Crystals that contain titanium: density, volume per atom and formation energy

The table lists density, volume per atom and formation energy for 10 crystals that contain titanium, calculated with SevenNet-l3i5 in SevenNet. Mean atomic mass is fixed by the formula, so it is not a result of these calculations.

```
crystal       structure  density (g/cm³)  volume per atom (Å³)  mean atomic mass (u)  formation energy (eV/atom)
ZrTi2C             Cmmm              5.2                15.898                  49.7                       -0.52
Ba2TiSnO6          Amm2              6.3                14.144                  53.7                       -2.65
TiAl               R-3m              3.7                16.656                  37.4                       -0.29
KScTi2O6           Amm2              3.7                12.356                  27.6                       -2.89
BaSr2Ti3O9       P4/mmm              5.3                12.558                  40.0                       -3.12
Zr2HfTiO8          Amm2              6.6                11.270                  44.7                       -3.22
TiSi3O8              P3              2.0                18.028                  21.7                       -2.84
LaLuTi2O6         I-42m              7.1                11.882                  50.6                       -3.15
Ba2Ca2TiRuO8       Amm2              5.2                14.410                  45.1                       -2.48
TiNbSi4            F222              4.8                14.497                  42.2                       -0.57
```

The largest volume per atom belongs to TiSi3O8 (18.028 Å³), the smallest to Zr2HfTiO8 (11.270 Å³). A larger volume per atom is mostly found in crystals whose formation energy is higher. The trend fails for TiNbSi4 against TiSi3O8. Formation energy: -0.57 eV/atom and -2.84 eV/atom. Volume per atom: 14.497 Å³ and 18.028 Å³. So TiNbSi4 has the higher formation energy, yet its volume per atom is smaller.